# Calculated minimum direct gaps of crystals that contain selenium

I ran LDA calculations in Quantum ESPRESSO for 11 crystals that contain selenium, and the table gives the resulting minimum direct gaps. Structural relaxation was carried out separately, with PBEsol, prior to these calculations. The mean atomic mass follows from the formula alone and was not calculated.

| crystal | structure | minimum direct gap (eV) | mean atomic mass (u) |
|---|---|---|---|
| ZnCdSeS | P3m1 | 0.325 | 72.2 |
| Cd2SeS | P-4m2 | 0.509 | 84.0 |
| Zn6Te5Se | P3m1 | 0.619 | 92.4 |
| Zn4CdSe5 | I-4m2 | 0.833 | 76.9 |
| KSe | P-62m | 1.127 | 59.0 |
| In2SeS | Pmn2_1 | 1.181 | 85.2 |
| Zn4Se3S | Pm | 1.238 | 66.3 |
| Zn4SeS3 | Pm | 1.637 | 54.6 |
| RbAuSe | Cmcm | 1.851 | 120.5 |
| RbLaSe2 | R-3m | 2.406 | 95.6 |
| LiYSe2 | R-3m | 2.535 | 63.4 |

ZnCdSeS shows the smallest minimum direct gap (0.325 eV), and LiYSe2 the largest (2.535 eV). The mean atomic mass and the minimum direct gap vary largely independently of each other in these data. The 3 crystals that contain cadmium have a mean minimum direct gap of 0.556 eV, against 1.574 eV for the others.